Crystals of space group P-6m2: calculated elastic constant C33, elastic constant C12 and elastic constant C11

This table reports calculated elastic constant C33, elastic constant C12 and elastic constant C11 for 15 crystals of space group P-6m2. The calculations used MACE-MPA-0 in MACE 0.3.16.

| crystal | C33 (GPa) | C12 (GPa) | C11 (GPa) |
|---|---|---|---|
| GaCo2Pt2Ge | 248.2 | 268 | 180.97 |
| TaMoN2 | 757.4 | 266 | 579.81 |
| InNi4Ag | 290.8 | 222 | 132.77 |
| Ru4WMo3 | 470.6 | 210 | 379.70 |
| HfMo2N3 | 648.6 | 209 | 494.16 |
| ScAlGa2O6 | 291.2 | 202 | 257.89 |
| CuRu5 | 458.9 | 175 | 529.83 |
| Th2Au3Pt | 109.5 | 160 | 166.76 |
| TiCo4W | 288.9 | 151 | 328.01 |
| HfWN2 | 364.0 | 118 | 317.08 |
| Y2CrCoO6 | 212.8 | 116 | 201.81 |
| Cu2SeS | 109.7 | 94 | 108.33 |
| Ag2SnPbO4 | 123.5 | 83 | 70.24 |
| Cr3Co3Bi2 | 179.8 | 40 | 52.17 |
| Na3BrCl2 | 57.4 | 14 | 35.71 |

Across the table, elastic constant C33 and elastic constant C12 tend to increase together: crystals with a higher elastic constant C33 mostly have a higher elastic constant C12. Comparing CuRu5 with GaCo2Pt2Ge gives a counterexample. The elastic constant C33 of CuRu5 (458.9 GPa) exceeds that of GaCo2Pt2Ge (248.2 GPa), while the elastic constant C12 of CuRu5 (175 GPa) is lower than that of GaCo2Pt2Ge (268 GPa). With 268 GPa, GaCo2Pt2Ge shows the highest elastic constant C12 of the crystals listed, whereas Na3BrCl2 shows the lowest elastic constant C12, 14 GPa.